### Calculated density and mean nearest-neighbour distance of crystals of space group I4_1md

We calculate the density and mean nearest-neighbour distance of 16 crystals of space group I4_1md with PET-OMat-S, using UPET, and collect the results in the table below. Unlike the other columns, the mean atomic mass results from the formula alone.

```
crystal  mean atomic mass (u)  density (g/cm³)  mean nearest-neighbour distance (Å)
LaPtGe                 135.54             9.60                               2.7528
LaIrP                  120.70             9.58                               2.6005
LaPtSi                 120.69             8.95                               2.6892
LaRhAs                 105.58             7.85                               2.7208
MoAs                    85.44             8.66                               2.5626
CeAlGe                  79.91             5.96                               2.7210
IrWO4                   73.34            10.56                               2.0021
CeAlSi                  65.06             5.05                               2.6852
TiMoC                   51.94             6.67                               2.0574
TaCrO4                  49.49             7.27                               1.9760
TiNbCN                  41.70             6.51                               2.1458
TiNbO4                  34.13             4.90                               1.9952
Al2S3                   30.03             2.03                               2.2452
TiVO4                   27.13             4.29                               1.9268
TiSiO4                  23.32             4.15                               1.8029
SiCO4                   17.35             2.94                               1.4245
```

Crystals with a larger mean nearest-neighbour distance mostly have a higher mean atomic mass as well. A comparison of CeAlGe and LaIrP runs against this tendency. CeAlGe has the larger mean nearest-neighbour distance of the two (2.7210 Å against 2.6005 Å), while its mean atomic mass (79.91 u) is lower than that of LaIrP (120.70 u). Close values of the mean nearest-neighbour distance (2.6892 Å for LaPtSi, 2.6852 Å for CeAlSi) do not bring close values of the mean atomic mass, which are 120.69 u and 65.06 u.